Maximum atomic spin moment, degree of spin polarisation near the Fermi level and density of states near the Fermi level for a set of crystals with the Heusler structure

Calculations with PW91 in SIESTA were carried out for 8 crystals with the Heusler structure, and the resulting maximum atomic spin moment, degree of spin polarisation near the Fermi level and density of states near the Fermi level are tabulated below. Before the values were computed, the structures were relaxed with PBE.

```
crystal	max. spin moment of an atom (μB)	degree of spin polarisation (%)	DOS within 0.2 eV of the Fermi level (states/eV per atom)
MnNi2Sb	3.64	11	0.58
MnPd2Sb	4.08	13	0.38
FePt2Ir	3.17	6	1.23
TiMnCo2	3.24	65	0.47
MnInNi2	3.59	36	0.68
MnAlAu2	4.02	31	0.40
GaFe2Co	2.31	63	1.08
GaCoW2	1.13	47	0.92
```

At one end of the range lies FePt2Ir, whose density of states near the Fermi level of 1.23 states/eV per atom is the highest in the table. At the other end lies MnPd2Sb, with 0.38 states/eV per atom. Crystals with a larger maximum atomic spin moment are generally found to have a lower density of states near the Fermi level, although the trend is not followed in every case. Exceptions do occur. For FePt2Ir, a maximum atomic spin moment of 3.17 μB is found together with a density of states near the Fermi level of 1.23 states/eV per atom, and for GaCoW2, a maximum atomic spin moment of 1.13 μB together with a density of states near the Fermi level of 0.92 states/eV per atom. Thus FePt2Ir has the larger maximum atomic spin moment, but its density of states near the Fermi level is higher. A mean density of states near the Fermi level of 0.50 states/eV per atom is obtained for the 5 crystals that contain manganese, and one of 1.08 states/eV per atom for the rest.